Calculated mean nearest-neighbour distance and density of states near the Fermi level for films that contain germanium

Each of the 10 films that contain germanium in the table was calculated with PBE in the unnamed code, and the table gives the resulting mean nearest-neighbour distance and density of states near the Fermi level.

```
crystal,crystal structure,film,mean nearest-neighbour distance (Å),DOS within 0.2 eV of the Fermi level (states/eV per atom)
Pt2SiGe(100),Pmma,7.5 Å,2.4730,0.29
SiGe2Pb(11-20),P3m1,8.5 Å,2.5211,0.36
Si4Ge5Pb(100),I-4m2,4.1 Å,2.4566,0.36
NiGe(100),Pnma,13.5 Å,2.3659,0.48
WGe(001),P2_13,7.5 Å,2.5399,0.53
LaGeSn(100),I-4m2,6.5 Å,2.8623,0.62
Ti3Ni2PtGe6(110),–,"10 Å, Pt at the surface",2.4809,0.64
GePb2(100),I-4m2,4.7 Å,2.9723,0.68
CaSiGe(11-20),R3m,5.9 Å,2.6345,0.76
Ta2NbSi2Ge4(001),C222,6.7 Å,2.6624,1.05
```

The largest mean nearest-neighbour distance in the table belongs to GePb2(100) (2.9723 Å), the smallest to NiGe(100) (2.3659 Å). As a rule, though not without exceptions, the density of states near the Fermi level is higher for crystals whose mean nearest-neighbour distance is larger. The comparison of Pt2SiGe(100) with NiGe(100) runs against the tendency: the mean nearest-neighbour distance of Pt2SiGe(100) is larger (2.4730 Å against 2.3659 Å), whereas its density of states near the Fermi level is lower (0.29 states/eV per atom against 0.48 states/eV per atom). Pt2SiGe(100) and Ti3Ni2PtGe6(110) have nearly the same mean nearest-neighbour distance (2.4730 Å and 2.4809 Å), yet their densities of states near the Fermi level differ clearly: 0.29 states/eV per atom and 0.64 states/eV per atom.